The surface energy and mean nearest-neighbour distance of 11 films with (010) faces are given below. These values come from calculations with PET-OMat-S in UPET.

<table>
<tr><th>crystal</th><th>crystal structure</th><th>film</th><th>surface energy (J/m²)</th><th>mean nearest-neighbour distance (Å)</th></tr>
<tr><td>Ga3AlN4(010)</td><td>Cm</td><td>6.3 Å</td><td>1.790</td><td>1.8716</td></tr>
<tr><td>FeNiB2(010)</td><td>Pmc2_1</td><td>7.8 Å</td><td>2.320</td><td>1.9186</td></tr>
<tr><td>ZrO2(010)</td><td>P2_1/c</td><td>7.8 Å</td><td>2.187</td><td>2.0343</td></tr>
<tr><td>Mn2CoNiP2(010)</td><td>P2_1/m</td><td>5.1 Å</td><td>1.883</td><td>2.2544</td></tr>
<tr><td>AlGa2P3(010)</td><td>Imm2</td><td>11.7 Å</td><td>0.737</td><td>2.3601</td></tr>
<tr><td>AlGa3As3P(010)</td><td>Cm</td><td>4.0 Å</td><td>0.503</td><td>2.3794</td></tr>
<tr><td>TiIrSi2(010)</td><td>Pmc2_1</td><td>14.0 Å</td><td>1.448</td><td>2.4089</td></tr>
<tr><td>Al6As5P(010)</td><td>Cm</td><td>6.0 Å</td><td>0.751</td><td>2.4264</td></tr>
<tr><td>CuSe2(010)</td><td>Pnnm</td><td>12.2 Å</td><td>0.123</td><td>2.4363</td></tr>
<tr><td>ZrGa2(010)</td><td>Cmmm</td><td>12.8 Å</td><td>1.178</td><td>2.8196</td></tr>
<tr><td>CsRbLu2Se4(010)</td><td>C2/m</td><td>10.4 Å</td><td>0.431</td><td>2.9383</td></tr>
</table>

There is a general trend between the surface energy and the mean nearest-neighbour distance. It is not strict, but a higher surface energy mostly means a smaller mean nearest-neighbour distance. An exception to the trend: ZrGa2(010) has a higher surface energy than AlGa3As3P(010) (1.178 J/m² against 0.503 J/m²), but a larger mean nearest-neighbour distance (2.8196 Å against 2.3794 Å).